## Computed formation energy, density of states near the Fermi level and mean nearest-neighbour distance for crystals of four elements

The table lists the formation energy, density of states near the Fermi level and mean nearest-neighbour distance of 12 crystals of four elements, calculated with PBEsol in VASP.

| crystal | structure | formation energy (eV/atom) | DOS within 0.2 eV of the Fermi level (states/eV per atom) | mean nearest-neighbour distance (Å) |
|---|---|---|---|---|
| BaZnGeSb2 | P-6m2 | -0.268 | 0.18 | 2.86 |
| Ti2MoSi5Ge | Cm | -0.488 | 0.41 | 2.62 |
| KMnFeAs2 | Cmme | -0.306 | 0.64 | 2.54 |
| NiCu4AgBi2 | Pm | 0.127 | 0.40 | 2.53 |
| Ni2Pd2SiGe | P-6m2 | -0.365 | 0.56 | 2.44 |
| V2NiPdSi2 | R3m | -0.070 | 0.81 | 2.36 |
| Hf3TiC3N | R3m | -1.247 | 0.19 | 2.23 |
| NbMo3C2N2 | P3m1 | -0.500 | 0.33 | 2.17 |
| HfTiNbN3 | P3m1 | -1.714 | 0.37 | 2.16 |
| HfTi2MoN4 | I-4m2 | -1.546 | 0.55 | 2.11 |
| Al2CdSnO6 | P-6m2 | -1.674 | 0.11 | 2.00 |
| FeRuSb2O6 | Cm | -1.085 | 0.66 | 1.98 |

At the top of the range in mean nearest-neighbour distance stood BaZnGeSb2 with 2.86 Å, and at the bottom FeRuSb2O6 with 1.98 Å. As a tendency, crystals with a larger mean nearest-neighbour distance also showed a higher formation energy. One exception was Ti2MoSi5Ge: its mean nearest-neighbour distance was larger than that of V2NiPdSi2 (2.62 Å against 2.36 Å), yet its formation energy was lower (-0.488 eV/atom against -0.070 eV/atom). With almost equal mean nearest-neighbour distance (2.17 Å for NbMo3C2N2, 2.16 Å for HfTiNbN3), the two differed clearly in formation energy, at -0.500 eV/atom and -1.714 eV/atom. Calculations of this kind do not tell whether every crystal here can be made. Some of them exist only on paper.